For 10 crystals that contain germanium, the formation energy, Young's modulus and Debye temperature given below were calculated with MACE-MPA-0+D3(BJ) using MACE 0.3.16. Mean atomic masses in the table follow from the formulas and are not outputs of the calculations.

| crystal | structure | mean atomic mass (u) | formation energy (eV/atom) | Young's modulus (GPa) | elastic Debye temperature (K) |
|---|---|---|---|---|---|
| Si2GeO6 | C2 | 25 | -2.6040 | 90.28 | 485.4 |
| MgZn3Si2Ge2O12 | P1 | 31 | -2.2428 | 97.95 | 433.8 |
| Ge2SnN4 | P2_1/m | 46 | -0.0781 | 129.67 | 410.4 |
| ZrSiGePbO8 | I-4 | 44 | -2.3400 | 182.94 | 481.6 |
| Ti4Ni4SiGe3 | P-43m | 56 | -0.6794 | 187.33 | 457.3 |
| Ti4Ni4Si3Ge | P-43m | 49 | -0.7239 | 194.13 | 497.8 |
| Ge3N2O3 | Cmcm | 37 | -1.0285 | 215.49 | 582.6 |
| Mg2SiGeN4 | I-4 | 26 | -1.0366 | 230.41 | 723.2 |
| Ge3Sn3N8 | Imm2 | 49 | -0.0529 | 256.42 | 552.6 |
| Si2GeSnO8 | Pmmm | 31 | -2.2483 | 344.38 | 781.5 |

The Young's modulus is highest for Si2GeSnO8, with 344.38 GPa, and lowest for Si2GeO6, with 90.28 GPa. Crystals with a higher Debye temperature generally have a higher Young's modulus as well. One departure from the trend concerns Si2GeO6 and Ge2SnN4. The Debye temperature is 485.4 K for Si2GeO6 and 410.4 K for Ge2SnN4, while the Young's modulus is 90.28 GPa and 129.67 GPa respectively, so the Young's modulus of Si2GeO6 is lower. The 3 crystals that contain tin have a mean Young's modulus of 243.49 GPa. For the others, the mean is 171.22 GPa.